**Elastic constant C12, entropy at 298 K, minimum direct gap and lattice parameter a of crystals with the zinc-blende structure**

Here we collect the elastic constant C12, entropy at 298 K, minimum direct gap and lattice parameter a of 12 crystals with the zinc-blende structure. Every value was calculated with LDA, using VASP.

```
crystal,C12 (GPa),entropy at 298 K (J/(K·mol of atoms)),minimum direct gap (eV),a (Å)
CdTe,40.0,46.5,0.63,6.4229
CuI,49.2,43.1,1.26,5.8730
CdSe,52.0,42.2,0.42,6.0247
ZnTe,44.5,40.0,1.29,6.0061
MgTe,34.1,38.3,2.39,6.3824
AlSb,42.5,33.0,1.52,6.1294
GaAs,53.7,32.5,0.51,5.6110
ZnS,70.6,28.6,2.13,5.3065
ZnO,147.9,21.9,0.69,4.5042
BeSe,56.8,21.3,4.42,5.0931
BAs,76.9,15.5,3.27,4.7485
MgO,118.8,14.5,3.71,4.5241
```

Of all the crystals in the table, ZnO has the highest elastic constant C12 at 147.9 GPa, while MgTe has the lowest elastic constant C12 at 34.1 GPa. If you sort the crystals by lattice parameter a, the elastic constant C12 generally falls as you go, if not at every single step. CdTe goes against this: its lattice parameter a is larger than that of MgTe (6.4229 Å against 6.3824 Å), yet its elastic constant C12 is higher (40.0 GPa against 34.1 GPa).